Below are 8 point defects in crystals that contain nitrogen with their gap between filled and empty levels and maximum atomic spin moment. All values were calculated with PBE+D3(BJ) using SIESTA 5.4.2. All geometries were relaxed with PBEsol first, and the values here were calculated on those.

| crystal | crystal structure | defect | gap between filled and empty levels (eV) | max. spin moment of an atom (μB) |
|---|---|---|---|---|
| GaInN2 | P3m1 | In vacancy (site 1 of 3), cell of 35 atoms | 0.00 | 0.69 |
| AlGa2N3 | Cm | Ga vacancy (site 1 of 4), cell of 23 atoms | 0.00 | 0.62 |
| Si2GeN4 | Cc | N vacancy (site 2 of 4), cell of 27 atoms | 0.15 | 0.25 |
| GaNO4 | I-4 | Sn-doped, cell of 24 atoms | 0.18 | 0.31 |
| MgGeN2 | P3m1 | Mg vacancy, cell of 35 atoms | 0.22 | 0.56 |
| Ge2SiN4 | Pm | C-doped, cell of 28 atoms | 0.67 | 0.59 |
| Si5GeN8 | I-4 | C-doped, cell of 28 atoms | 0.92 | 0.65 |
| LiH2N | I-4 | 12.5% C | 1.48 | 0.67 |

The In vacancy in GaInN2 comes out on top for maximum atomic spin moment with 0.69 μB, while the N vacancy in Si2GeN4 sits at the bottom with 0.25 μB. Knowing the gap between filled and empty levels of a crystal here doesn't tell you much about its maximum atomic spin moment.